The maximum shift of a host atom and maximum atomic spin moment given below were computed for 14 point defects in crystals that contain oxygen at the r2SCAN+D4 level, with the unnamed code used for all runs.

```
crystal,crystal structure,defect,max. shift of a host atom (Å),max. spin moment of an atom (μB)
Ba2BiSbCl2O4,Amm2,"Cl vacancy (21-fold site), cell of 29 atoms",0.043,0.017
InGaZnO4,Imma,"Zn-on-In antisite, cell of 28 atoms",0.077,0.130
KZn2BBr2O3,R32,"B vacancy, cell of 35 atoms",0.107,0.785
Mg3ZnO4,Cmmm,"Zn vacancy, cell of 31 atoms",0.116,0.217
ThSiO4,I4_1/amd,"Th vacancy, cell of 35 atoms",0.118,0.397
MgZnSiO4,Imma,"Zn vacancy, cell of 27 atoms",0.131,0.201
MgZnO2,R-3m,"Zn vacancy, cell of 31 atoms",0.132,0.288
MgZn3Cd2O6,Cm,"Cd vacancy (site 1 of 2), cell of 35 atoms",0.156,0.370
MgIn2O4,spinel,"Mg vacancy, cell of 27 atoms",0.178,0.456
Ba2SiO4,Pnma,"Ba vacancy (20-fold site), cell of 27 atoms",0.230,0.498
K2O,antifluorite,"K vacancy, cell of 47 atoms",0.259,0.099
LiHO,P4/nmm,"Li vacancy, cell of 47 atoms",0.338,0.072
Na2SO4,Fddd,"Na vacancy, cell of 41 atoms",0.344,0.072
In4AsPO10,P1,"In vacancy (site 4 of 4), cell of 31 atoms",0.886,0.092
```

No clear relation between maximum atomic spin moment and maximum shift of a host atom is seen in this table. In terms of maximum atomic spin moment, the B vacancy in KZn2BBr2O3 comes out on top with 0.785 μB, and the Cl vacancy in Ba2BiSbCl2O4 at the bottom with 0.017 μB.